## Crystals that contain scandium: calculated band gaps

Here are the band gaps I calculated for 14 crystals that contain scandium, using WC as implemented in PySCF. The geometries come from an earlier relaxation with PBEsol, not from these calculations. The mean atomic mass is listed only for reference, since it follows from the formula rather than from the calculations.

\begin{tabular}{lrrr}
\hline
crystal & structure & band gap (eV) & mean atomic mass (u) \\
\hline
YSc & WC type & 0.0 & 66.9 \\
LiScTeS & Pmm2 & 0.0 & 52.9 \\
YScN2 & P4/mmm & 0.0 & 40.5 \\
ScCu & CsCl type & 0.0 & 54.3 \\
ScCuTeS & Pmm2 & 0.0 & 67.0 \\
ScAgTeS & Pmm2 & 0.0 & 78.1 \\
ScN & P6\_3/mmc & 0.3 & 29.5 \\
ScPtSb & half-Heusler & 0.7 & 120.6 \\
ScInN2 & P3m1 & 1.2 & 46.9 \\
ScGaN2 & P-4m2 & 1.9 & 35.7 \\
Sc3AlN4 & P-43m & 2.4 & 27.2 \\
La2ScAlO6 & P4/mmm & 2.7 & 44.6 \\
ScAl3N4 & P-43m & 3.2 & 22.7 \\
LaScSi2O7 & C2 & 4.7 & 32.0 \\
\hline
\end{tabular}

- If you separate out the 3 crystals that contain aluminium, their mean band gap is 2.8 eV, against 0.8 eV for the remaining ones.
- The band gap tends to move opposite to the mean atomic mass, in the sense that crystals whose mean atomic mass is higher mostly have a smaller band gap.
- An example that does not follow the pattern is ScPtSb, whose mean atomic mass of 120.6 u exceeds the 52.9 u of LiScTeS, while the band gap of ScPtSb (0.7 eV) is larger than that of LiScTeS (0.0 eV).
- A further case is La2ScAlO6 set against ScN. Even though the mean atomic mass of La2ScAlO6 (44.6 u) is higher than that of ScN (29.5 u), its band gap is larger, at 2.7 eV compared with 0.3 eV for ScN.